## Table of Debye temperature, Young's modulus and volume per atom for crystals of space group I-4

The table lists Debye temperature, Young's modulus and volume per atom for 10 crystals of space group I-4, calculated with PET-OMat-S in UPET.

| crystal | elastic Debye temperature (K) | Young's modulus (GPa) | volume per atom (Å³) |
|---|---|---|---|
| Ga2HgTe4 | 163.85 | 38.3 | 33.8 |
| CoAg2SiTe4 | 164.09 | 35.6 | 29.7 |
| BeAg2SnSe4 | 204.30 | 46.8 | 25.2 |
| AlGa4Sb5 | 258.86 | 74.2 | 30.1 |
| LiBePS4 | 382.84 | 52.1 | 19.5 |
| Mg2SiGeP4 | 421.33 | 84.2 | 21.9 |
| LuYV2O8 | 459.90 | 150.9 | 11.9 |
| YScV2O8 | 509.13 | 138.8 | 11.5 |
| BeSO4 | 567.16 | 83.6 | 12.3 |
| Si9C | 663.82 | 166.7 | 17.9 |

The table shows a tendency for the Debye temperature to be higher in crystals whose Young's modulus is higher. The tendency does not hold in every case. Compare LuYV2O8 and BeSO4: the former has the higher Young's modulus (150.9 GPa against 83.6 GPa), but its Debye temperature is lower (459.90 K against 567.16 K).